For 10 sheets that contain selenium we now have mean nearest-neighbour distance, layer spacing and interlayer binding energy, calculated at the PET-MAD-S 1.6+D3(BJ) level in UPET. They are all in the table.

| crystal | form | mean nearest-neighbour distance (Å) | layer spacing (Å) | binding energy of the two layers (J/m²) |
|---|---|---|---|---|
| Sb2TeSe2 | parallel, Se over Te | 2.9009 | 10.81 | 0.1956 |
| Sc2Te2Se | parallel, Te over Se | 2.7838 | 10.56 | 0.2195 |
| SbAsTeSe2 | parallel, Se over Se | 2.7706 | 10.49 | 0.2016 |
| ScSbTeSe2 | turned 180°, Te over Se | 2.8071 | 10.46 | 0.2406 |
| BiSbTe2Se | turned 180°, Te over Se | 3.0097 | 10.30 | 0.3312 |
| InSe | turned 180°, Se over Se | 2.6436 | 9.19 | 0.1557 |
| WTeSe | parallel, Te over Se | 2.6031 | 7.37 | 0.2959 |
| SnSeS | turned 180°, Se over S | 2.6273 | 6.82 | 0.1636 |
| SnSe2 | parallel, Se over Sn | 2.7106 | 6.24 | 0.2930 |
| HfSeS | turned 180°, S over S | 2.5839 | 6.05 | 0.3281 |

Of all crystals in the table, BiSbTe2Se has the largest mean nearest-neighbour distance (3.0097 Å) and HfSeS the smallest mean nearest-neighbour distance (2.5839 Å). There is a general tendency for a larger layer spacing to come with a larger mean nearest-neighbour distance. Not every pair follows it. For Sc2Te2Se the layer spacing is 10.56 Å and for BiSbTe2Se it is 10.30 Å, but the mean nearest-neighbour distance of Sc2Te2Se (2.7838 Å) is smaller than that of BiSbTe2Se (3.0097 Å). WTeSe and SnSe2 are another exception: WTeSe has the larger layer spacing (7.37 Å against 6.24 Å), yet its mean nearest-neighbour distance is smaller than that of SnSe2 (2.6031 Å against 2.7106 Å).